The surface energy, mean nearest-neighbour distance and minimum direct gap of films that contain lutetium

Each row of the table is one of 9 films that contain lutetium. The surface energy, mean nearest-neighbour distance and minimum direct gap are given for each. The calculations used PBEsol and were run in VASP.

```json
[
  {"crystal": "NaLuS2(11-20)", "crystal structure": "R-3m", "film": "5.8 Å", "surface energy (J/m²)": 1.03, "mean nearest-neighbour distance (Å)": 2.627, "minimum direct gap (eV)": 1.8},
  {"crystal": "LuZnCuAs2(11-20)", "crystal structure": "P3m1", "film": "6.0 Å", "surface energy (J/m²)": 1.02, "mean nearest-neighbour distance (Å)": 2.487, "minimum direct gap (eV)": 0.3},
  {"crystal": "LuScNi2Sb2(11-20)", "crystal structure": "R3m", "film": "4.3 Å", "surface energy (J/m²)": 1.45, "mean nearest-neighbour distance (Å)": 2.461, "minimum direct gap (eV)": 0.3},
  {"crystal": "Lu2O3(0001)", "crystal structure": "P-3m1", "film": "17.2 Å", "surface energy (J/m²)": 0.87, "mean nearest-neighbour distance (Å)": 2.219, "minimum direct gap (eV)": 3.6},
  {"crystal": "La2LuYO6(11-20)", "crystal structure": "P3m1", "film": "3.8 Å", "surface energy (J/m²)": 1.02, "mean nearest-neighbour distance (Å)": 2.148, "minimum direct gap (eV)": 2.9},
  {"crystal": "LuYO3(11-20)", "crystal structure": "P3m1", "film": "3.6 Å", "surface energy (J/m²)": 1.35, "mean nearest-neighbour distance (Å)": 2.072, "minimum direct gap (eV)": 3.1},
  {"crystal": "LuTaO4(010)", "crystal structure": "P2/c", "film": "16.2 Å", "surface energy (J/m²)": 0.73, "mean nearest-neighbour distance (Å)": 1.959, "minimum direct gap (eV)": 4.1},
  {"crystal": "LuVO4(110)", "crystal structure": "I4_1/amd", "film": "9.9 Å", "surface energy (J/m²)": 0.87, "mean nearest-neighbour distance (Å)": 1.789, "minimum direct gap (eV)": 2.7},
  {"crystal": "LuPO4(110)", "crystal structure": "I4_1/amd", "film": "7.2 Å", "surface energy (J/m²)": 1.01, "mean nearest-neighbour distance (Å)": 1.664, "minimum direct gap (eV)": 4.6}
]
```

The minimum direct gap and the mean nearest-neighbour distance tend to move in opposite directions in this table. A crystal with a larger minimum direct gap will most often have a smaller mean nearest-neighbour distance. A few may break the pattern. The trend does not hold for every pair. Compare Lu2O3(0001) with LuVO4(110). The minimum direct gap of Lu2O3(0001) is 3.6 eV, that of LuVO4(110) is 2.7 eV. But the mean nearest-neighbour distance of Lu2O3(0001) is larger, at 2.219 Å against 1.789 Å. Which crystal has the largest mean nearest-neighbour distance? It is NaLuS2(11-20), at 2.627 Å. The smallest belongs to LuPO4(110), at 1.664 Å.